Computed surface energy and mean nearest-neighbour distance of selected films with (010) faces that contain phosphorus

We calculated the surface energy and mean nearest-neighbour distance of 10 films with (010) faces that contain phosphorus with SevenNet-l3i5, using SevenNet 0.13.0. The results are summarized in the table.

| crystal | crystal structure | film | surface energy (J/m²) | mean nearest-neighbour distance (Å) |
|---|---|---|---|---|
| WP2(010) | Cmc2_1 | 16.7 Å | 0.8 | 2.278 |
| ZrP2(010) | Pnma | 5.2 Å | 1.2 | 2.360 |
| AlGa2InP4(010) | Cm | 9.9 Å | 0.6 | 2.380 |
| AlGa2As2P(010) | Cm | 5.9 Å | 0.7 | 2.390 |
| TiMoP2(010) | Imm2 | 5.0 Å | 2.1 | 2.412 |
| AlGaIn2P4(010) | Cm | 6.1 Å | 0.7 | 2.414 |
| TaNbAsP(010) | Imm2 | 3.4 Å | 1.6 | 2.437 |
| TaNbP2(010) | Cm | 8.4 Å | 2.4 | 2.469 |
| Nb6AsP5(010) | Imm2 | 10.0 Å | 2.4 | 2.487 |
| Ta2AsP(010) | Imm2 | 6.8 Å | 2.1 | 2.504 |

Of the crystals listed, 3 contain gallium. Their mean surface energy is 0.7 J/m², compared with 1.8 J/m² for the others. In most cases, a crystal whose surface energy is higher also has a larger mean nearest-neighbour distance. One exception is ZrP2(010). Its surface energy of 1.2 J/m² is higher than the 0.7 J/m² of AlGaIn2P4(010), but its mean nearest-neighbour distance, 2.360 Å, is smaller than that of AlGaIn2P4(010), 2.414 Å.